### Electron affinity, ionisation energy, band gap and mean nearest-neighbour distance of single layers

This entry collects the electron affinity, ionisation energy, band gap and mean nearest-neighbour distance of 8 single layers. All values come from PBE calculations run in ABINIT 10.8.3.

| crystal | electron affinity (eV) | ionisation energy (eV) | band gap (eV) | mean nearest-neighbour distance (Å) |
|---|---|---|---|---|
| BP | 4.2 | 5.12 | 0.9 | 1.8545 |
| Sb2Se3 | 4.4 | 5.21 | 0.8 | 2.6951 |
| BAs | 4.1 | 4.90 | 0.8 | 1.9534 |
| CaHgCl4 | 5.2 | 7.76 | 2.6 | 2.7401 |
| BiBr3 | 4.3 | 7.31 | 3.0 | 2.9078 |
| BiCl3 | 4.5 | 7.83 | 3.3 | 2.7573 |
| CdS | 4.4 | 5.26 | 0.9 | 2.6905 |
| Bi2TeSe2 | 4.9 | 5.96 | 1.1 | 2.9670 |

There is a broad tendency for the electron affinity to follow the ionisation energy, so that a higher ionisation energy mostly comes with a larger electron affinity. Compare BiBr3 with Sb2Se3. The former has the higher ionisation energy, 7.31 eV against 5.21 eV, but its electron affinity is smaller, 4.3 eV against 4.4 eV. Of the crystals in the table, CaHgCl4 has the largest electron affinity, at 5.2 eV, and BAs has the smallest, at 4.1 eV.